Calculated with HISS+SOC in the unnamed code, the densities of states near the Fermi level of 15 crystals that contain titanium are collected in the table below. All calculations start from structures previously relaxed with r2SCAN. Unlike the other columns, the mean atomic mass comes from the formula rather than from the calculations.

| crystal | structure | DOS within 0.2 eV of the Fermi level (states/eV per atom) | mean atomic mass (u) |
|---|---|---|---|
| Ti3C2 | R-3m | 0.44 | 34 |
| Ti3VAl2N2 | P3m1 | 0.35 | 35 |
| Ti3NbAl2N2 | P3m1 | 0.32 | 40 |
| Ti3Al2RuN2 | P3m1 | 0.36 | 41 |
| TiTaSi2C4 | P3m1 | 0.21 | 42 |
| Ti3TaAl2N2 | P3m1 | 0.30 | 51 |
| ZrTiTaSi6 | P2 | 0.22 | 54 |
| TiNbCu | P4/nmm | 0.71 | 68 |
| TiCuMo | P4/nmm | 0.36 | 69 |
| TiTa2N3 | Amm2 | 0.31 | 75 |
| TiNbAlW | P4mm | 0.30 | 88 |
| TiAlWMo | P4mm | 0.35 | 89 |
| TiTaCu | P4/nmm | 0.75 | 97 |
| TiCuW | P4/nmm | 0.38 | 98 |
| TiTaAlW | P4mm | 0.36 | 110 |

For these crystals, knowing the density of states near the Fermi level says little about the mean atomic mass.